# Computed mean nearest-neighbour distance and minimum direct gap for a set of sheets that contain tungsten

This section reports the mean nearest-neighbour distance and minimum direct gap of 13 sheets that contain tungsten. The values were calculated with CP2K 2026.2, using rev-vdW-DF2.

```
crystal                  form  mean nearest-neighbour distance (Å)  minimum direct gap (eV)
WO2              single layer                                 2.04                    2.008
WS2        parallel, S over W                                 2.42                    1.831
W2MoSe2S4        single layer                                 2.44                    1.698
WMoSeS3          single layer                                 2.43                    1.636
WTeS             single layer                                 2.54                    1.601
WSe2             single layer                                 2.55                    1.596
WMoSe4           single layer                                 2.55                    1.482
W2MoSe3S3            2 layers                                 2.46                    1.476
WMoO6                2 layers                                 1.78                    1.393
WMoSe2S2             2 layers                                 2.46                    1.193
WMoTe3Se         single layer                                 2.65                    1.146
W2Te3S               2 layers                                 2.58                    0.970
WTeSe                2 layers                                 2.63                    0.717
```

The smallest mean nearest-neighbour distance was calculated for WMoO6, 1.78 Å, whereas WMoTe3Se reaches the largest mean nearest-neighbour distance in the set, 2.65 Å. In general, the mean nearest-neighbour distance is smaller where the minimum direct gap is larger. Compare W2MoSe2S4 and WMoO6: the minimum direct gap is larger for W2MoSe2S4 (1.698 eV against 1.393 eV), whereas the mean nearest-neighbour distance of W2MoSe2S4 is larger (2.44 Å against 1.78 Å). This does not follow the tendency.